The table gives calculated values for 19 crystals of space group P3m1. It shows the density of states near the Fermi level, mean nearest-neighbour distance and density. We used LDA in GPAW for all of them.

| crystal | DOS within 0.2 eV of the Fermi level (states/eV per atom) | mean nearest-neighbour distance (Å) | density (g/cm³) |
|---|---|---|---|
| MnFePt | 1.3 | 2.396 | 14.476 |
| V2GeSnC2 | 0.9 | 2.042 | 6.004 |
| NbPBr | 0.8 | 2.520 | 5.810 |
| Re2TeSeS2 | 0.8 | 2.459 | 9.451 |
| VMoSiC | 0.8 | 2.208 | 6.773 |
| CoCuAuSn | 0.6 | 2.472 | 11.272 |
| TiPdRuSi6 | 0.5 | 2.436 | 5.142 |
| Ti2SiGe3 | 0.5 | 2.258 | 5.086 |
| Al3NiIrRu | 0.4 | 2.502 | 9.569 |
| TaSi3C4 | 0.4 | 1.906 | 5.855 |
| GePbSeC | 0.3 | 2.177 | 8.102 |
| WMoSiC | 0.3 | 2.262 | 10.956 |
| HfSi3Ge2C2 | 0.3 | 2.060 | 6.053 |
| HfC | 0.3 | 2.011 | 11.723 |
| AlCuAg | 0.3 | 2.567 | 7.793 |
| Ge3Pb | 0.2 | 2.510 | 6.766 |
| Ge2PbC3 | 0.2 | 1.883 | 7.737 |
| Ga2AsN | 0.1 | 2.093 | 5.768 |
| SiGe2Sn | 0.1 | 2.454 | 4.999 |

In this table, the density of states near the Fermi level and the mean nearest-neighbour distance do not seem to be related.